Shear modulus, Poisson's ratio, density of states near the Fermi level and elastic constant C12 of crystals of four elements

For 10 crystals of four elements, the table reports the shear modulus, Poisson's ratio, density of states near the Fermi level and elastic constant C12, computed at the PBEsol level in the unnamed code.

```
crystal               shear modulus (GPa)  Poisson's ratio  DOS within 0.2 eV of the Fermi level (states/eV per atom)  C12 (GPa)
InAuPdSb (P3m1)                     29.78           0.3740                                                      0.349      100.6
AlAgRhRu (F-43m)                    67.39           0.3518                                                      1.165      185.3
V2CoNi2Si4 (P3m1)                   67.19           0.3328                                                      0.586      144.8
Y4InAgHg2 (R-3m)                    27.18           0.3314                                                      1.042       54.8
CdSnAsP (R3m)                       21.52           0.3289                                                      0.093       51.0
Sc2Al4FeGe2 (I4/mmm)                58.15           0.2596                                                      0.433       63.0
ZrHf2TiN4 (I-4m2)                  170.44           0.2458                                                      0.349      114.8
ZrTi2WC4 (I-4m2)                   205.54           0.2133                                                      0.316      120.9
HfTaNbC3 (I4mm)                    217.93           0.2107                                                      0.308      215.1
HfTaNb2C4 (I-4m2)                  223.37           0.2088                                                      0.305      107.8
```

Crystals with a higher Poisson's ratio tend to have a lower shear modulus, although the relation is not strict. One case that departs from this is AlAgRhRu, whose Poisson's ratio of 0.3518 exceeds the 0.3289 of CdSnAsP, while its shear modulus of 67.39 GPa is higher than the 21.52 GPa of CdSnAsP. HfTaNb2C4 shows the highest shear modulus in the set, 223.37 GPa, while CdSnAsP shows the lowest, 21.52 GPa.